This table summarises the elastic constant C13, elastic constant C33, volume per atom and elastic constant C11 of 7 crystals of three elements. Each value comes from a PBEsol calculation run in VASP 6.6.1.

```
crystal            C13 (GPa)  C33 (GPa)  volume per atom (Å³)  C11 (GPa)
Zn2HgTe3 (P3m1)         29.9       84.9                 30.08      75.49
AlInS3 (R-3)            54.1      144.0                 19.41     151.73
SrAg2Ge2 (I4/mmm)       58.0      124.9                 20.85     127.94
Al2CO (R-3m)            84.7      406.4                  9.95     387.83
Al4PN3 (R3m)            91.4      342.9                 12.37     246.53
CuSbN2 (I-42d)         127.8      204.7                 13.19     167.52
AlIrMo2 (P4/mmm)       195.7      282.8                 14.74     475.00
```

The largest volume per atom in the table belongs to Zn2HgTe3, at 30.08 Å³, and the smallest to Al2CO, at 9.95 Å³. As a rule, though not in every case, the elastic constant C33 is lower where the volume per atom is larger. Compare AlIrMo2 with CuSbN2: the former has the larger volume per atom, at 14.74 Å³ against 13.19 Å³, but its elastic constant C33 of 282.8 GPa is higher than the 204.7 GPa of CuSbN2. For the 4 entries that contain aluminium, the mean volume per atom comes to 14.12 Å³. For all other entries it is 21.37 Å³.